**Minimum direct gap and electron affinity of films that contain aluminium**

Listed are 8 films that contain aluminium with their minimum direct gap and electron affinity, as calculated with TASK in VASP. All structures had been relaxed with HSE06 before these calculations.

```
crystal          crystal structure    film  minimum direct gap (eV)  electron affinity (eV)
Sr3Al2O6(101)               I4/mmm   3.7 Å                     4.70                   0.328
AlCdAsSe(11-20)                R3m   4.1 Å                     3.56                   2.561
NbAlO4(010)               P2_12_12   9.9 Å                     3.42                   3.297
SrAlGaSe4(100)              P4/nbm  11.5 Å                     3.24                   3.268
ZnAlAsSe(11-20)                R3m   8.0 Å                     3.15                   3.029
InAlN2(010)                 Pna2_1  10.0 Å                     2.43                   3.073
Al4Sb2AsP(010)                  Cm  10.4 Å                     1.52                   4.075
Al4GaAsP4(010)                  Cm   5.8 Å                     1.26                   4.719
```

The electron affinity ranges from 0.328 eV for Sr3Al2O6(101) to 4.719 eV for Al4GaAsP4(010). The minimum direct gap and the electron affinity largely run against each other: a larger minimum direct gap usually comes with a smaller electron affinity.

Against this tendency, NbAlO4(010) has a larger minimum direct gap than ZnAlAsSe(11-20) (3.42 eV against 3.15 eV) and still a larger electron affinity (3.297 eV against 3.029 eV). Averaged over the 4 crystals that contain arsenic, the electron affinity is 3.596 eV. For the rest it is 2.491 eV.